## Computed band gap, layer spacing and electron affinity for sheets that contain aluminium

Below are the band gap, layer spacing and electron affinity of 6 sheets that contain aluminium, obtained from PBE+D3(BJ) calculations in GPAW.

\begin{tabular}{lrrrr}
\hline
crystal & form & band gap (eV) & layer spacing (Å) & electron affinity (eV) \\
\hline
AlAuSe2 & 2 layers & 0.547 & 5.51 & 4.264 \\
AlCuI4 & 3 layers & 0.472 & 6.63 & 4.257 \\
AlGaCl6 & 2 layers & 3.804 & 5.93 & 4.039 \\
AlAgCl4 & 2 layers & 3.045 & 5.68 & 3.408 \\
MgAl2H8 & 3 layers & 4.521 & 5.74 & 3.220 \\
AlOF & 2 layers & 5.625 & 5.89 & 2.305 \\
\hline
\end{tabular}

Ordered by band gap, the crystals fall roughly into the reverse order of electron affinity. The trend does not hold for AlAuSe2 relative to AlCuI4. The band gap is larger for AlAuSe2 (0.547 eV) than for AlCuI4 (0.472 eV), while the electron affinity is larger for AlAuSe2 (4.264 eV) than for AlCuI4 (4.257 eV). The smallest electron affinity, 2.305 eV, belongs to AlOF, and the largest, 4.264 eV, to AlAuSe2.